Calculations with PBEsol in VASP 6.6.1 yield the bulk modulus and entropy at 298 K for 9 crystals that contain magnesium. These values make up the table.

| crystal | bulk modulus (GPa) | entropy at 298 K (J/(K·mol of atoms)) |
|---|---|---|
| CaMg3S4 (Pm-3m) | 72.8 | 27.3 |
| Mg6BiSb3 (Cm) | 44.1 | 39.2 |
| MgSnAs2 (I-42d) | 51.3 | 35.8 |
| MgHgTe2 (P-4m2) | 38.8 | 46.2 |
| MgCdSe2 (R3m) | 49.9 | 37.8 |
| CaMg2N2 (P-3m1) | 107.9 | 17.6 |
| Mg2FeH6 (Fm-3m) | 84.6 | 9.9 |
| LiMgPdSn (F-43m) | 83.4 | 32.1 |
| Ba2Mg4Sb3As (Cm) | 41.3 | 38.1 |

Where the entropy at 298 K is higher, the bulk modulus is usually lower. Mg6BiSb3 and Ba2Mg4Sb3As form an exception. The entropy at 298 K of Mg6BiSb3 (39.2 J/(K·mol of atoms)) is higher than that of Ba2Mg4Sb3As (38.1 J/(K·mol of atoms)). Even so, the bulk modulus of Mg6BiSb3 (44.1 GPa) is higher than that of Ba2Mg4Sb3As (41.3 GPa). Of all crystals in the table, CaMg2N2 has the highest bulk modulus, at 107.9 GPa. The lowest bulk modulus belongs to MgHgTe2, at 38.8 GPa.